Calculated elastic constant C12 and shear modulus for crystals of two elements

We calculated the elastic constant C12 and shear modulus of 15 crystals of two elements with PBE+D3(BJ), using VASP 6.6.1. The table collects the results.

| crystal | C12 (GPa) | shear modulus (GPa) |
|---|---|---|
| MnCl2 (P4_2/nmc) | 8.5 | 5.27 |
| MgI2 (R-3m) | 13.5 | 10.43 |
| MgBr2 (CdI2 type) | 16.5 | 11.35 |
| La2Se3 (R-3m) | 25.2 | 11.47 |
| GeS2 (I-42d) | 0.7 | 16.83 |
| Y2Se3 (R-3m) | 23.0 | 17.89 |
| Sb2S3 (P-3m1) | 31.4 | 18.88 |
| Pt3Te2 (I4/mmm) | 112.4 | 19.35 |
| SnSe2 (CdI2 type) | 28.4 | 19.59 |
| Sc2Se3 (R-3m) | 25.3 | 23.69 |
| ZnSe (wurtzite) | 49.4 | 26.69 |
| InP (R-3m) | 36.9 | 30.59 |
| TiS2 (Fd-3m) | 39.9 | 33.95 |
| RuSe2 (Pa-3) | 62.5 | 100.17 |
| BP (R-3m) | 65.8 | 164.83 |

Crystals with a higher shear modulus mostly have a higher elastic constant C12 too. Compare InP and Pt3Te2. The shear modulus of InP is higher, 30.59 GPa against 19.35 GPa, but its elastic constant C12 is lower: 36.9 GPa against 112.4 GPa. The elastic constant C12 ranges from 0.7 GPa for GeS2 up to 112.4 GPa for Pt3Te2. Pt3Te2 and SnSe2 have nearly the same shear modulus, 19.35 GPa and 19.59 GPa, but clearly different elastic constants C12: 112.4 GPa against 28.4 GPa. Sc2Se3 25.3 GPa, Y2Se3 23.0 GPa, La2Se3 25.2 GPa. Going down the group, the elastic constant C12 does not move in one direction throughout.